### Crystals of space group I-4: band gap, density and mean nearest-neighbour distance

The table below lists the band gap, density and mean nearest-neighbour distance of 11 crystals of space group I-4, calculated with LDA in Quantum ESPRESSO.

```
crystal    band gap (eV)  density (g/cm³)  mean nearest-neighbour distance (Å)
GaPO4                4.8             3.20                               1.5805
Hf2SiGeO8            4.6             8.33                               1.7744
SiGe5N8              2.5             5.54                               1.7941
HfTiGe2O8            2.7             7.22                               1.8152
Zr2HfTiO8            3.4             7.03                               1.9649
Al2CdS4              2.9             3.28                               2.2828
Ga2CdS4              2.1             4.25                               2.2990
ZnGa2Se4             1.4             5.47                               2.4034
In2CdS4              1.3             4.65                               2.4588
Sc2CdSe4             1.9             4.53                               2.5429
In2CdSe4             0.7             5.81                               2.5837
```

The density ranges from 3.20 g/cm³ for GaPO4 to 8.33 g/cm³ for Hf2SiGeO8. Knowing the mean nearest-neighbour distance of a crystal in this table says little about its density. The mean nearest-neighbour distance hardly separates Hf2SiGeO8 (1.7744 Å) from SiGe5N8 (1.7941 Å). The density does: 8.33 g/cm³ against 5.54 g/cm³.